Computed formation energy, band gap and mean nearest-neighbour distance of crystals that contain aluminium

The table lists the formation energy, band gap and mean nearest-neighbour distance of 15 crystals that contain aluminium, which we calculate with vdW-DF in SIESTA.

```json
[
  {"crystal": "AlCu (R-3m)", "formation energy (eV/atom)": -0.0955, "band gap (eV)": 0.0, "mean nearest-neighbour distance (Å)": 2.665},
  {"crystal": "TaAl3Ni2 (P4/mmm)", "formation energy (eV/atom)": -0.4984, "band gap (eV)": 0.0, "mean nearest-neighbour distance (Å)": 2.591},
  {"crystal": "NbAl3Ni2 (P4/mmm)", "formation energy (eV/atom)": -0.5242, "band gap (eV)": 0.0, "mean nearest-neighbour distance (Å)": 2.592},
  {"crystal": "Al2AsP (Pmc2_1)", "formation energy (eV/atom)": -0.6980, "band gap (eV)": 1.8, "mean nearest-neighbour distance (Å)": 2.438},
  {"crystal": "TiNbAl2Ru4 (P4/mmm)", "formation energy (eV/atom)": -0.7268, "band gap (eV)": 0.0, "mean nearest-neighbour distance (Å)": 2.686},
  {"crystal": "Al2PN (P3m1)", "formation energy (eV/atom)": -0.8745, "band gap (eV)": 0.0, "mean nearest-neighbour distance (Å)": 2.060},
  {"crystal": "AlBN2 (Cmm2)", "formation energy (eV/atom)": -1.0665, "band gap (eV)": 2.6, "mean nearest-neighbour distance (Å)": 1.555},
  {"crystal": "AlBN2 (P3m1)", "formation energy (eV/atom)": -1.2018, "band gap (eV)": 4.6, "mean nearest-neighbour distance (Å)": 1.664},
  {"crystal": "AlInO3 (Imma)", "formation energy (eV/atom)": -2.3393, "band gap (eV)": 1.5, "mean nearest-neighbour distance (Å)": 1.980},
  {"crystal": "Al3InO6 (R3)", "formation energy (eV/atom)": -2.7113, "band gap (eV)": 3.3, "mean nearest-neighbour distance (Å)": 1.927},
  {"crystal": "Al3GaO6 (R3)", "formation energy (eV/atom)": -2.8234, "band gap (eV)": 4.3, "mean nearest-neighbour distance (Å)": 1.900},
  {"crystal": "ScAl2InO6 (Imm2)", "formation energy (eV/atom)": -2.8746, "band gap (eV)": 2.2, "mean nearest-neighbour distance (Å)": 1.963},
  {"crystal": "MgAl2O4 (Imma)", "formation energy (eV/atom)": -3.1136, "band gap (eV)": 4.6, "mean nearest-neighbour distance (Å)": 1.876},
  {"crystal": "ScAl3O6 (R3)", "formation energy (eV/atom)": -3.2760, "band gap (eV)": 5.0, "mean nearest-neighbour distance (Å)": 1.912},
  {"crystal": "LaAlO3 (I4/mcm)", "formation energy (eV/atom)": -3.5375, "band gap (eV)": 3.6, "mean nearest-neighbour distance (Å)": 2.068}
]
```

The largest value of the formation energy belongs to AlCu (-0.0955 eV/atom) and the smallest to LaAlO3 (-3.5375 eV/atom). In most cases a higher formation energy comes with a smaller band gap.

A comparison of AlBN2 (P3m1) and ScAl2InO6 runs against this tendency. AlBN2 (P3m1) has the higher formation energy of the two (-1.2018 eV/atom against -2.8746 eV/atom), while its band gap (4.6 eV) is larger than that of ScAl2InO6 (2.2 eV). Al2AsP and Al2PN also depart from the tendency. Al2AsP has the higher formation energy of the two, at -0.6980 eV/atom against -0.8745 eV/atom, yet its band gap of 1.8 eV is larger than the 0.0 eV of Al2PN.